# Lattice parameter c and volume per atom in crystals of space group P-6 that contain arsenic, calculated values

Each row gives one of 15 crystals of space group P-6 that contain arsenic, with the lattice parameter c and volume per atom calculated with PBE in VASP.

```
crystal       c (Å)  volume per atom (Å³)
Cr12AsP6       3.42                 12.22
Li2Co12As7     3.59                 12.78
Zr2Co12As7     3.69                 13.06
Zr2Mn3Fe9As7   3.72                 13.48
Ca2Ni12As4P3   3.76                 13.31
Lu2Ni12As7     3.80                 13.63
Dy2Ti3Ni9As7   3.81                 14.43
Er2Ni12As7     3.82                 13.73
Tb2Mn3Ni9As7   3.84                 14.18
Y2Ni12As7      3.85                 13.93
Y2Co3Cu9As7    3.85                 14.92
Ca5Ni9As7      3.96                 16.87
La2Ni3Cu9As7   4.04                 15.95
Ca3Ag3AsP2     4.23                 20.71
Sr3Hg3As2P     4.42                 26.87
```

A larger lattice parameter c mostly goes with a larger volume per atom. Compared with Dy2Ti3Ni9As7, Y2Ni12As7 has the larger lattice parameter c (3.85 Å against 3.81 Å) and still the smaller volume per atom (13.93 Å³ against 14.43 Å³).